Calculated mean nearest-neighbour distances are given here for 12 crystals of space group P2/c. The method is PET-MAD-S 1.6, and the program is UPET. The column of mean atomic mass needs no calculation. The formula fixes it.

```
crystal    mean atomic mass (u)  mean nearest-neighbour distance (Å)
ZrSiO4                    30.55                                1.808
AlAgMo2O8                 37.90                                1.847
VInO4                     38.29                                1.831
ScTaO4                    48.32                                1.952
KSbSe2                    79.70                                2.757
TaAlO4                    45.32                                1.899
TiSiGe                    49.53                                2.534
BiSb                     165.37                                2.949
LaTaO4                    63.98                                1.998
YTaO4                     55.64                                1.973
YNbO4                     40.97                                1.967
TaInO4                    59.96                                1.960
```

The mean nearest-neighbour distance is largest for BiSb (2.949 Å). It is smallest for ZrSiO4 (1.808 Å). The mean atomic mass and the mean nearest-neighbour distance tend to rise together in this table. The tendency fails for ScTaO4 and YNbO4. The mean atomic mass is 48.32 u for ScTaO4 and 40.97 u for YNbO4. The mean nearest-neighbour distance is 1.952 Å for ScTaO4 and 1.967 Å for YNbO4, so that of ScTaO4 is smaller. Another departure from the tendency involves TaInO4 and TiSiGe. Of the two, TaInO4 has the higher mean atomic mass (59.96 u versus 49.53 u). Its mean nearest-neighbour distance is smaller, however, with 1.960 Å versus 2.534 Å for TiSiGe. One element moves down its group in ScTaO4 1.952 Å, YTaO4 1.973 Å, LaTaO4 1.998 Å. The mean nearest-neighbour distance climbs at every step.